# Table of calculated band gaps for crystals that contain germanium

Calculations with GPAW at the TASK level yielded the band gaps reported below for 11 crystals that contain germanium. Structural relaxation preceded these calculations and was done with r2SCAN. The column of mean atomic masses is derived from the formulas and is not a result of the calculations.

<table>
<tr><th>crystal</th><th>structure</th><th>band gap (eV)</th><th>mean atomic mass (u)</th></tr>
<tr><td>SiGeO4</td><td>Pnc2</td><td>5.1</td><td>27</td></tr>
<tr><td>Ca2SiGeN4</td><td>I-4</td><td>5.3</td><td>30</td></tr>
<tr><td>ZrSiGe2O8</td><td>Pm</td><td>2.8</td><td>33</td></tr>
<tr><td>SiGeSn2O8</td><td>I-4</td><td>3.3</td><td>39</td></tr>
<tr><td>Hf2SiGeO8</td><td>I-4m2</td><td>6.8</td><td>49</td></tr>
<tr><td>GeS</td><td>rock salt</td><td>0.2</td><td>52</td></tr>
<tr><td>GeSnC2</td><td>Cm</td><td>2.6</td><td>54</td></tr>
<tr><td>Sc2GeTe2Se2</td><td>I-4m2</td><td>0.9</td><td>82</td></tr>
<tr><td>Ge5SnTeSe5</td><td>P3m1</td><td>0.7</td><td>84</td></tr>
<tr><td>Ge2Sn2TeSe3</td><td>P4/mmm</td><td>0.0</td><td>93</td></tr>
<tr><td>Os2Ge3</td><td>P-4c2</td><td>1.1</td><td>120</td></tr>
</table>

Of all entries, Hf2SiGeO8 shows the largest band gap, 6.8 eV, and Ge2Sn2TeSe3 the smallest, 0.0 eV. The mean atomic mass tends to decrease as the band gap increases, so that crystals whose band gap is larger mostly show a lower mean atomic mass. This trend does not hold for every pair, however. Of Os2Ge3 and GeS, Os2Ge3 has the larger band gap (1.1 eV against 0.2 eV), yet its mean atomic mass (120 u) is higher than that of GeS (52 u).